Minimum direct gaps for crystals that contain carbon

Below you will find 9 crystals that contain carbon. Their minimum direct gaps were computed with B3LYP in VASP. The crystal structures had been relaxed with r2SCAN before these calculations. Unlike the other columns, the mean atomic mass is taken from the formula and not from the calculations.

| crystal | structure | minimum direct gap (eV) | mean atomic mass (u) |
|---|---|---|---|
| SiCO4 | P2_1 | 8.95 | 17 |
| CO2 | P6_222 | 8.87 | 15 |
| CaMgC2O6 | R-3 | 7.85 | 18 |
| CaZnC2O6 | R-3 | 7.29 | 23 |
| CaHgC2O6 | R-3 | 4.92 | 36 |
| Al2CO | P-4m2 | 2.93 | 20 |
| Al2CS | P-4m2 | 2.88 | 25 |
| TiSiC2 | Pmc2_1 | 1.90 | 25 |
| HfSiC2 | Pmc2_1 | 1.62 | 58 |

SiCO4 comes out on top in minimum direct gap, at 8.95 eV, while HfSiC2 sits at the bottom with 1.62 eV. If you compare pairs of crystals, the one with the higher mean atomic mass mostly has the smaller minimum direct gap.

An example that breaks the pattern: CaHgC2O6 (mean atomic mass 36 u, minimum direct gap 4.92 eV) and Al2CS (mean atomic mass 25 u, minimum direct gap 2.88 eV). Although the mean atomic mass of CaHgC2O6 is higher, its minimum direct gap is larger. Averaged over the 6 crystals that contain oxygen, the minimum direct gap is 6.80 eV, compared with 2.13 eV for the rest.